Elemental crystals: Fermi velocity, mean nearest-neighbour distance, density and density of states near the Fermi level

The Fermi velocity, mean nearest-neighbour distance, density and density of states near the Fermi level given here for 17 elemental crystals are computed values. They come from optB88-vdW calculations carried out with VASP.

<table>
<tr><th>crystal</th><th>structure</th><th>mean Fermi velocity (×10⁵ m/s)</th><th>mean nearest-neighbour distance (Å)</th><th>density (g/cm³)</th><th>DOS within 0.2 eV of the Fermi level (states/eV per atom)</th></tr>
<tr><td>Li</td><td>bcc</td><td>8.34</td><td>2.965</td><td>0.6</td><td>0.481</td></tr>
<tr><td>Zr</td><td>hcp</td><td>3.20</td><td>3.178</td><td>6.6</td><td>1.142</td></tr>
<tr><td>Sn</td><td>I4_1/amd</td><td>12.04</td><td>3.078</td><td>6.9</td><td>0.510</td></tr>
<tr><td>Nb</td><td>fcc</td><td>5.00</td><td>2.987</td><td>8.2</td><td>1.549</td></tr>
<tr><td>Cu</td><td>I4/mmm</td><td>10.99</td><td>2.502</td><td>8.8</td><td>0.311</td></tr>
<tr><td>Co</td><td>I4/mmm</td><td>3.43</td><td>2.426</td><td>9.0</td><td>1.323</td></tr>
<tr><td>Ni</td><td>fcc</td><td>2.73</td><td>2.481</td><td>9.0</td><td>1.687</td></tr>
<tr><td>Co</td><td>fcc</td><td>3.62</td><td>2.480</td><td>9.1</td><td>1.195</td></tr>
<tr><td>Ag</td><td>hcp</td><td>13.78</td><td>2.902</td><td>10.2</td><td>0.279</td></tr>
<tr><td>Pd</td><td>fcc</td><td>2.79</td><td>2.783</td><td>11.6</td><td>2.204</td></tr>
<tr><td>Hf</td><td>hcp</td><td>3.90</td><td>3.116</td><td>13.4</td><td>0.820</td></tr>
<tr><td>Ta</td><td>hcp</td><td>4.97</td><td>2.891</td><td>16.1</td><td>1.290</td></tr>
<tr><td>Au</td><td>I4/mmm</td><td>13.71</td><td>2.892</td><td>18.0</td><td>0.287</td></tr>
<tr><td>Au</td><td>fcc</td><td>13.32</td><td>2.942</td><td>18.2</td><td>0.292</td></tr>
<tr><td>Pt</td><td>bcc</td><td>6.56</td><td>2.746</td><td>20.3</td><td>1.017</td></tr>
<tr><td>Ir</td><td>hcp</td><td>5.03</td><td>2.743</td><td>21.7</td><td>1.259</td></tr>
<tr><td>Os</td><td>hcp</td><td>7.54</td><td>2.701</td><td>21.9</td><td>0.628</td></tr>
</table>

The Fermi velocity of Ag is the highest in this set, at 13.78 ×10⁵ m/s. At the other end, Ni has a Fermi velocity of 2.73 ×10⁵ m/s. In this table, the density of states near the Fermi level mostly falls as the Fermi velocity rises. A few crystals may depart from this. Compare Nb with Zr. The Fermi velocity is 5.00 ×10⁵ m/s for Nb and 3.20 ×10⁵ m/s for Zr. The density of states near the Fermi level, however, is 1.549 states/eV per atom for Nb and 1.142 states/eV per atom for Zr, so that of Nb is higher.